Films with (110) faces: mean nearest-neighbour distance and surface energy

I ran PET-OMat-S calculations in UPET for 11 films with (110) faces, and the table collects the resulting mean nearest-neighbour distance and surface energy.

```
crystal       crystal structure    film  mean nearest-neighbour distance (Å)  surface energy (J/m²)
RbKCl2(110)              P4/mmm  16.4 Å                               3.2286                   0.10
Na2Se(110)         antifluorite   9.7 Å                               2.8944                   0.31
Ti2AlGa(110)             P4/mmm   4.0 Å                               2.7477                   1.44
InAs(110)           zinc blende  13.1 Å                               2.6636                   0.45
MnAl(110)                P4/mmm   7.7 Å                               2.5918                   1.82
TiNbRu2(110)             P4/mmm   4.3 Å                               2.5903                   2.18
TiMo6(110)                 C2/m   8.6 Å                               2.5834                   2.94
Al2Fe(110)               I4/mmm  10.5 Å                               2.4764                   1.69
Ni3Pt(110)               P4/mmm   5.6 Å                               2.4550                   2.21
Fe4Ni(110)                 I4/m  13.3 Å                               2.4386                   2.55
Fe(110)                     fcc   6.0 Å                               2.4262                   2.67
```

- Crystals with a larger mean nearest-neighbour distance mostly turn out to have a lower surface energy.
- TiNbRu2(110) and Al2Fe(110) break the pattern. With 2.5903 Å, TiNbRu2(110) has the larger mean nearest-neighbour distance (against 2.4764 Å for Al2Fe(110)), while its surface energy of 2.18 J/m² is higher than the 1.69 J/m² of Al2Fe(110).
- A further case is TiMo6(110) compared with Ni3Pt(110). Here TiMo6(110) has the larger mean nearest-neighbour distance (2.5834 Å, against 2.4550 Å for Ni3Pt(110)), and still its surface energy of 2.94 J/m² is higher than the 2.21 J/m² I obtained for Ni3Pt(110).
- The 3 crystals that contain iron have a mean surface energy of 2.30 J/m², the others one of 1.43 J/m².
- If I sort the table by surface energy, TiMo6(110) comes out on top at 2.94 J/m² and RbKCl2(110) at the bottom at 0.10 J/m².